### Table of change in volume per atom and distance to the site's neighbours: point defects in crystals that contain sulfur

This table holds change in volume per atom and distance to the site's neighbours of 12 point defects in crystals that contain sulfur. Each value is a PBE+D3(BJ) result from GPAW 26.7.0.

\begin{tabular}{lrrrr}
\hline
crystal & crystal structure & defect & change in volume (\%) & mean distance to neighbours (Å) \\
\hline
GeSeS & P-3m1 & In-doped, cell of 24 atoms & 0.09 & 2.57 \\
VWS4 & P-6m2 & 25\% Br & 5.27 & 2.51 \\
TiS2 & CdI2 type & 25\% Sc, +3\% biaxial strain in the (0001) plane & -0.18 & 2.51 \\
W3MoSe3S5 & P3m1 & Cl-doped, cell of 36 atoms & -0.65 & 2.50 \\
WMo3S8 & Cm & 4.17\% Cl & 0.01 & 2.48 \\
TiSnS4 & C2/m & 25\% Ga & -0.81 & 2.48 \\
Sn2SeS3 & Cm & Al-doped, cell of 24 atoms & -4.33 & 2.47 \\
WMoS4 & R3m & P-doped, +1\% biaxial strain in the (0001) plane, cell of 24 atoms & -2.06 & 2.42 \\
W4SeS7 & Cm & P-doped, cell of 24 atoms & -0.83 & 2.42 \\
WSeS & P-6m2 & Mo-doped, cell of 24 atoms & -0.08 & 2.42 \\
MoSeS & P3m1 & 25\% V & -1.02 & 2.37 \\
HfS2 & CdI2 type & 5.56\% N, +3\% biaxial strain in the (0001) plane & -1.93 & 2.06 \\
\hline
\end{tabular}

- VWS4 with 25% Br has the largest change in volume per atom in the table, 5.27 %. Al-doped Sn2SeS3 has the smallest, -4.33 %.
- Mostly, the distance to the site's neighbours is larger in crystals whose change in volume per atom is larger.
- The tendency does not always hold. For Mo-doped WSeS, the change in volume per atom is larger than for TiSnS4 with 25% Ga (-0.08 % against -0.81 %), and still its distance to the site's neighbours is smaller (2.42 Å against 2.48 Å).